### Volume per atom, density and shortest interatomic distance computed for a set of crystals of two elements

This table collects calculated volume per atom, density and shortest interatomic distance for 15 crystals of two elements, obtained with PBE in the unnamed code.

```
crystal              volume per atom (Å³)  density (g/cm³)  shortest distance (Å)
BN (zinc blende)                      6.0              3.5                  1.569
CrO2 (rutile)                         9.6              4.8                  1.908
FeSi (P2_13)                         11.0              6.3                  2.275
SiC (Pm-3n)                          12.8              2.6                  1.894
TiSi2 (Fddd)                         14.2              4.1                  2.535
WO3 (P4/nmm)                         14.3              6.7                  1.752
HfSi2 (Cmcm)                         16.4              7.9                  2.421
Mg2C (Pn-3m)                         18.9              1.8                  2.095
WSe2 (Fm-3m)                         20.5              9.2                  2.713
SbP (CsCl type)                      20.7              6.1                  2.994
InS (Pnnm)                           26.1              4.7                  2.545
GeTe (R3m)                           28.2              5.9                  2.852
Tl2S (antifluorite)                  33.4              7.3                  3.194
NaI (zinc blende)                    46.0              2.7                  3.102
CsI (CsCl type)                      50.8              4.2                  4.042
```

Among these crystals, the shortest interatomic distance is largest for CsI (4.042 Å) and smallest for BN (1.569 Å). A larger shortest interatomic distance mostly goes with a larger volume per atom in this table. FeSi has a larger shortest interatomic distance than WO3, 2.275 Å against 1.752 Å. Its volume per atom is nevertheless smaller, 11.0 Å³ against 14.3 Å³. The tendency likewise fails for TiSi2 and Mg2C. With 2.535 Å, TiSi2 exceeds Mg2C (2.095 Å) in shortest interatomic distance, yet the volume per atom of TiSi2 (14.2 Å³) is smaller than that of Mg2C (18.9 Å³).